All values in the table were calculated with PBEsol in the unnamed code and give the minimum optical phonon frequency, elastic constant C44 and maximum zone-centre phonon frequency without LO shift of 16 crystals that contain indium.

| crystal | min. optical phonon at Γ (cm⁻¹) | C44 (GPa) | max. phonon at Γ, no LO shift (cm⁻¹) |
|---|---|---|---|
| In2Cd (antifluorite) | 89.11 | 6.63 | 120 |
| In2Cu2SnSb (P-4m2) | 60.50 | 11.35 | 162 |
| In3Cu2 (P-3m1) | 70.10 | 9.36 | 167 |
| InAg2Au (P-6m2) | 50.00 | 32.56 | 169 |
| InCu6Sn (P-6m2) | 83.77 | 55.93 | 227 |
| Nb8In (I4/mmm) | 87.05 | 54.07 | 231 |
| In2Co (I4/mcm) | 42.91 | 44.12 | 239 |
| MgGaInTe4 (I-4) | 50.64 | 20.63 | 250 |
| In3AsP2 (P-4m2) | 41.07 | 40.01 | 320 |
| In3AsPN (P3m1) | 36.97 | 24.72 | 486 |
| Sc4InN5 (I4/m) | 165.99 | 154.92 | 549 |
| ThIn4C4 (I4/m) | −50.55 | 39.14 | 573 |
| YGaInN3 (P3m1) | 79.18 | 77.20 | 588 |
| In2Ni6C (Fm-3m) | 93.78 | 68.78 | 633 |
| GaIn3N4 (R3m) | 61.17 | 49.51 | 652 |
| In5BN6 (P31m) | 96.91 | 63.51 | 802 |

The elastic constant C44 is highest for Sc4InN5 (154.92 GPa) and lowest for In2Cd (6.63 GPa). In general, the maximum zone-centre phonon frequency without LO shift is higher for crystals whose elastic constant C44 is higher. Compared with In3AsPN, InCu6Sn has the higher elastic constant C44 (55.93 GPa against 24.72 GPa), yet its maximum zone-centre phonon frequency without LO shift is lower, at 227 cm⁻¹ against 486 cm⁻¹. Phonon frequencies below zero in this table are imaginary frequencies. They indicate that the structure is not stable in this form. These calculations do not show whether all of these crystals can be made, and some exist only on paper.